For a first look at films that contain germanium, the table shows the ionisation energy, surface energy relative to the bulk and H2 and band gap of 9 of them, as calculated with PBE in GPAW.

```
crystal          crystal structure              film  ionisation energy (eV)  surface energy against bulk and H2 (J/m²)  band gap (eV)
Si3Ge(010)                      Cc  10.1 Å, H-capped                    4.22                                      0.119            0.3
Si2Ge(001)                    C2/c  16.2 Å, H-capped                    4.42                                      0.157            0.6
Si3GeSn2(11-20)               P3m1   8.4 Å, H-capped                    4.68                                      0.210            1.2
Si3Ge2Sn(100)                 Imm2   6.1 Å, H-capped                    4.62                                      0.223            1.1
SiGe(0001)                    R-3m  19.4 Å, H-capped                    4.58                                      0.282            0.8
Ge2Sn(11-20)                 P-3m1   4.3 Å, H-capped                    4.98                                      0.350            1.5
Ge3Sn(100)                  Pmn2_1   8.4 Å, H-capped                    4.74                                      0.360            1.2
GeSn3(11-20)                  P3m1   9.1 Å, H-capped                    4.73                                      0.397            0.6
GeSn(110)              zinc blende   4.4 Å, H-capped                    4.95                                      0.397            1.4
```

The crystals that contain silicon, 5 in all, have a mean surface energy relative to the bulk and H2 of 0.198 J/m², while the other crystals have a mean of 0.376 J/m². As a general tendency, the surface energy relative to the bulk and H2 is higher where the ionisation energy is higher. Ge2Sn(11-20) and GeSn3(11-20) go against this. With 4.98 eV, Ge2Sn(11-20) has the higher ionisation energy (for GeSn3(11-20) it is 4.73 eV), but the surface energy relative to the bulk and H2 of Ge2Sn(11-20), 0.350 J/m², is lower than that of GeSn3(11-20), 0.397 J/m².